### Lattice parameter a and formation energy for a set of crystals of space group P-43m that contain antimony

This table holds the lattice parameter a and formation energy of 7 crystals of space group P-43m that contain antimony. All values were computed in VASP 6.6.1 at the LDA level.

```json
[
  {"crystal": "Al3SbN4", "a (Å)": 4.580, "formation energy (eV/atom)": -0.88},
  {"crystal": "Ga4SbP3", "a (Å)": 5.562, "formation energy (eV/atom)": -0.28},
  {"crystal": "Al4Sb3N", "a (Å)": 5.647, "formation energy (eV/atom)": -0.21},
  {"crystal": "In4SbP3", "a (Å)": 5.991, "formation energy (eV/atom)": -0.14},
  {"crystal": "Ga3InSb4", "a (Å)": 6.163, "formation energy (eV/atom)": -0.10},
  {"crystal": "In4Sb3P", "a (Å)": 6.304, "formation energy (eV/atom)": -0.09},
  {"crystal": "GaIn3Sb4", "a (Å)": 6.362, "formation energy (eV/atom)": -0.09}
]
```

The 4 crystals that contain indium have a mean formation energy of -0.11 eV/atom, the others one of -0.46 eV/atom. The lattice parameter a and the formation energy tend to go together. A larger lattice parameter a usually comes with a higher formation energy.